Computed formation energy, density and mean nearest-neighbour distance of crystals of three elements

The formation energy, density and mean nearest-neighbour distance shown here were obtained from PET-OMat-S calculations in UPET 0.3.1 for 20 crystals of three elements.

| crystal | formation energy (eV/atom) | density (g/cm³) | mean nearest-neighbour distance (Å) |
|---|---|---|---|
| Cd2Co2N (Cmmm) | 0.34 | 8.514 | 2.167 |
| CoNi2Cu (F-43m) | 0.14 | 8.966 | 2.434 |
| MgSnP2 (Ima2) | −0.01 | 3.872 | 2.613 |
| Mn3Ru3Ge2 (Amm2) | −0.04 | 9.390 | 2.601 |
| Mn2Ni3Cu3 (P4mm) | −0.04 | 8.349 | 2.519 |
| CaMg2Al2 (Cm) | −0.07 | 1.935 | 2.843 |
| AlFeMo (I4mm) | −0.22 | 7.452 | 2.509 |
| Mn2NiSi (I-4m2) | −0.34 | 7.156 | 2.492 |
| Ge2SiN4 (Imma) | −0.34 | 5.677 | 1.911 |
| Al2Ni3Cu3 (P-4m2) | −0.35 | 7.435 | 2.506 |
| InTlTe2 (I4/mcm) | −0.39 | 6.832 | 3.059 |
| NdSn2Pb (P4/mmm) | −0.45 | 8.626 | 3.417 |
| GaIn3Se4 (I-42m) | −0.48 | 5.429 | 2.712 |
| Al5As4P (Imm2) | −0.51 | 3.365 | 2.444 |
| YZnSi (P-62m) | −0.56 | 5.233 | 2.715 |
| AlCuPt (I4mm) | −0.58 | 11.438 | 2.583 |
| Al5As2N3 (I-4m2) | −0.73 | 3.683 | 2.057 |
| GaAlN2 (C2) | −0.79 | 4.758 | 1.900 |
| Ta4AsP3 (Cm) | −0.82 | 11.339 | 2.544 |
| ZrVN2 (P3m1) | −1.36 | 6.722 | 2.168 |

Sorting the crystals by formation energy did not bring them into any recognisable order of density. The 3 crystals that contain arsenic had a mean formation energy of −0.69 eV/atom, while the mean for the remaining crystals was −0.33 eV/atom. Cd2Co2N came out with the highest formation energy, 0.34 eV/atom, and ZrVN2 with the lowest formation energy, −1.36 eV/atom.